The table lists the net spin moment per atom, volume per atom and formation energy of 12 crystals that contain gold, calculated with PBE+U in VASP 6.6.1.

<table>
<tr><th>crystal</th><th>net moment per atom (μB)</th><th>volume per atom (Å³)</th><th>formation energy (eV/atom)</th></tr>
<tr><td>Na4NiAuO5 (Cmcm)</td><td>0.000</td><td>13.48</td><td>−1.33</td></tr>
<tr><td>Sr2Gd2Mg9Au7 (P-4m2)</td><td>0.789</td><td>23.73</td><td>−0.50</td></tr>
<tr><td>Eu3Au7B2 (P6_3/mmc)</td><td>1.790</td><td>19.89</td><td>−0.27</td></tr>
<tr><td>CoAu2F8 (P2_1/c)</td><td>0.000</td><td>15.46</td><td>−1.68</td></tr>
<tr><td>EuLuInAu2 (P4_2/mnm)</td><td>1.439</td><td>24.64</td><td>−0.70</td></tr>
<tr><td>Ni2AgAuF6 (Cmcm)</td><td>0.000</td><td>12.71</td><td>−1.70</td></tr>
<tr><td>EuAu4Pb6 (I-42m)</td><td>0.650</td><td>29.79</td><td>−0.16</td></tr>
<tr><td>GaCoAu2F7 (Imma)</td><td>0.273</td><td>14.18</td><td>−1.84</td></tr>
<tr><td>Sr2GdAu5S6 (C2/m)</td><td>0.500</td><td>22.63</td><td>−1.07</td></tr>
<tr><td>V2AgAuO4 (Ama2)</td><td>0.000</td><td>13.00</td><td>−1.74</td></tr>
<tr><td>KFeAuF5 (Imma)</td><td>0.000</td><td>17.52</td><td>−2.27</td></tr>
<tr><td>V4AuO10 (C2/m)</td><td>0.067</td><td>12.35</td><td>−2.05</td></tr>
</table>

Where the volume per atom is larger, the formation energy is usually higher too, although the relation is not strict. Compare KFeAuF5 and Ni2AgAuF6: the volume per atom is larger for KFeAuF5 (17.52 Å³ as opposed to 12.71 Å³), yet the formation energy of KFeAuF5 is lower, at −2.27 eV/atom against −1.70 eV/atom. Comparing EuLuInAu2 with Eu3Au7B2 gives a further exception. Although the volume per atom is larger for EuLuInAu2 (24.64 Å³) than for Eu3Au7B2 (19.89 Å³), the formation energy of EuLuInAu2 (−0.70 eV/atom) is lower than that of Eu3Au7B2 (−0.27 eV/atom). Among the 3 crystals that contain europium, the volume per atom averages 24.77 Å³. Among the remaining crystals it averages 16.12 Å³.

Calculations of this kind do not show whether all of these crystals can be made, and some exist only on paper.